# Calculated mean nearest-neighbour distances for crystals that contain hafnium

In the following table, 9 crystals that contain hafnium are compared by their mean nearest-neighbour distances. These values come from calculations with PBEsol in the unnamed code. The mean atomic mass in the table is not a result of the calculations. It follows directly from the formula of each crystal.

| crystal | structure | mean atomic mass (u) | mean nearest-neighbour distance (Å) |
|---|---|---|---|
| HfTi2Nb3N6 | C2/m | 53.1 | 2.13 |
| ZrHfTiN3 | C2/c | 59.9 | 2.18 |
| Hf3NbO8 | Pmm2 | 63.0 | 2.05 |
| ZrHf2NbN4 | P4/mmm | 74.6 | 2.22 |
| ZrHf3Mn8 | P3m1 | 88.8 | 2.54 |
| HfTiSe4 | P2_1 | 90.4 | 2.57 |
| ZrHf2AlN | Cmc2_1 | 97.8 | 2.35 |
| Hf2AsP | P6_3/mmc | 115.7 | 2.59 |
| HfPd3 | R-3m | 124.4 | 2.77 |

When the crystals are compared, those with a higher mean atomic mass usually also show a larger mean nearest-neighbour distance, though there may be exceptions. Hf3NbO8 and HfTi2Nb3N6 go against this tendency. Hf3NbO8 has the higher mean atomic mass of the two (63.0 u against 53.1 u), but its mean nearest-neighbour distance (2.05 Å) is smaller than that of HfTi2Nb3N6 (2.13 Å). Looking at the mean nearest-neighbour distance, the two ends of the range are HfPd3 with 2.77 Å and Hf3NbO8 with 2.05 Å.